## Computed density and volume per atom for a set of crystals that contain iodine

Listed below are 13 crystals that contain iodine together with their density and volume per atom, as calculated with LDA in VASP 6.6.1. Unlike the other columns, the mean atomic mass is not calculated but read off from the formula.

```
crystal,density (g/cm³),mean atomic mass (u),volume per atom (Å³)
CuI (P6_3/mmc),6.0,95.2,26.2
SiI (zinc blende),3.4,77.5,37.5
NaI (CsCl type),4.2,74.9,30.0
NaI (zinc blende),3.0,74.9,40.9
CaHI (P4/nmm),4.3,56.0,21.7
Ba2H3I (P-3m1),5.1,67.4,22.0
CuI (P4/nmm),6.5,95.2,24.4
CuI (CsCl type),7.4,95.2,21.4
CuI (Cmcm),6.4,95.2,24.7
KI (zinc blende),2.5,83.0,56.0
KI (NiAs type),3.5,83.0,39.9
FeI2 (CdI2 type),6.2,103.2,27.7
BiTeI (P3m1),7.2,154.5,35.8
```

In this set, no crystal exceeds KI (zinc blende) in volume per atom (56.0 Å³), and none falls below CuI (CsCl type) (21.4 Å³). The volume per atom and the density broadly run against each other: where the volume per atom is larger, the density is usually lower. One exception is BiTeI: its volume per atom of 35.8 Å³ is larger than that of CaHI (21.7 Å³), but its density, 7.2 g/cm³, is higher than the 4.3 g/cm³ of CaHI. The mean atomic mass explains the result. It is 154.5 u for BiTeI and 56.0 u for CaHI, and this difference more than makes up for the larger volume per atom of BiTeI, so BiTeI has the higher density. Compare CaHI and CuI (CsCl type): the volume per atom is 21.7 Å³ and 21.4 Å³, nearly identical, whereas the density is 4.3 g/cm³ and 7.4 g/cm³.

Volumes from LDA tend to be slightly smaller than measured values, so the densities come out slightly too high.